For 10 crystals of space group R-3, the table gives the band gaps as calculated with optB88-vdW in VASP. Before these calculations, the crystal structures are relaxed with PBEsol. We take the mean atomic mass from the formula, so it does not depend on the calculations.

```
crystal   band gap (eV)  mean atomic mass (u)
Pt2Bi3Sb          0.000                189.81
Mn3RuTe8          0.000                107.22
FeMo6Se8          0.000                 84.22
MnMo6Se8          0.000                 84.16
Mn3RuSe8          0.000                 74.80
CdSnO3            1.194                 55.82
CaSnO3            3.158                 41.36
Ga2O3             2.794                 37.49
Sc2O3             4.160                 27.58
Al3GaO6           4.846                 24.67
```

Crystals with a higher mean atomic mass tend to have a smaller band gap, although the trend is not strict. Compared with Ga2O3, CaSnO3 has a higher mean atomic mass (41.36 u against 37.49 u) but a larger band gap (3.158 eV against 2.794 eV), contrary to the trend. For the 5 crystals that contain oxygen, we find a mean band gap of 3.230 eV. The remaining crystals average 0.000 eV.